Computed density and mean nearest-neighbour distance of crystals of space group I4_1/amd that contain oxygen

Tabulated are calculated density and mean nearest-neighbour distance (PET-OMat-S, UPET) for 7 crystals of space group I4_1/amd that contain oxygen. Mean atomic masses derive from the chemical formulas, not from the calculations.

| crystal | mean atomic mass (u) | density (g/cm³) | mean nearest-neighbour distance (Å) |
|---|---|---|---|
| LiAlO2 | 16 | 3.41 | 1.9122 |
| LiGaO2 | 27 | 4.99 | 1.9902 |
| MnO2 | 29 | 4.43 | 1.9162 |
| LiInO2 | 38 | 5.62 | 2.1931 |
| Cu4O3 | 43 | 5.86 | 1.8774 |
| LuVO4 | 48 | 6.15 | 1.8231 |
| LiTlO2 | 61 | 8.07 | 2.2823 |

Extremes of density: LiTlO2 at 8.07 g/cm³ and LiAlO2 at 3.41 g/cm³. Where the mean atomic mass is higher, the density is usually higher too. Compared with LiGaO2, MnO2 has a higher mean atomic mass, 29 u against 27 u, but a lower density, 4.43 g/cm³ against 4.99 g/cm³. More room per atom (10.87 Å³, against 9.05 Å³ for LiGaO2) makes MnO2 the less dense crystal, despite its heavier atoms. Along LiAlO2 3.41 g/cm³, LiGaO2 4.99 g/cm³, LiInO2 5.62 g/cm³, LiTlO2 8.07 g/cm³, each step down the group increases the density.